## Results for crystals that contain arsenic: bulk modulus, electronic permittivity and elastic constant C11

Using VASP 6.6.1 with PBEsol, I calculated the bulk modulus, electronic permittivity and elastic constant C11 of 7 crystals that contain arsenic, and these are the values.

\begin{tabular}{lrrr}
\hline
crystal & bulk modulus (GPa) & electronic relative permittivity & C11 (GPa) \\
\hline
CsCdAs3O6 (R3) & 25.5 & 3.7 & 32.91 \\
Na3AsS4 (P-42\_1c) & 25.4 & 4.8 & 48.63 \\
AlGa2AsP2 (P3m1) & 79.8 & 10.6 & 151.23 \\
NbAsO5 (P4/nmm) & 105.3 & 4.5 & 249.46 \\
HfCdAs2O8 (I-4m2) & 160.0 & 4.1 & 258.12 \\
NbRuAs (half-Heusler) & 203.0 & 22.3 & 279.62 \\
InAsO4 (I4\_1/a) & 157.6 & 4.8 & 295.70 \\
\hline
\end{tabular}

In general, where the elastic constant C11 is higher, the bulk modulus tends to be higher too. An exception to this tendency: Na3AsS4 has an elastic constant C11 of 48.63 GPa, above the 32.91 GPa of CsCdAs3O6, but its bulk modulus (25.4 GPa) is lower than that of CsCdAs3O6 (25.5 GPa). NbRuAs has the highest bulk modulus in the table (203.0 GPa), and Na3AsS4 has the lowest bulk modulus (25.4 GPa).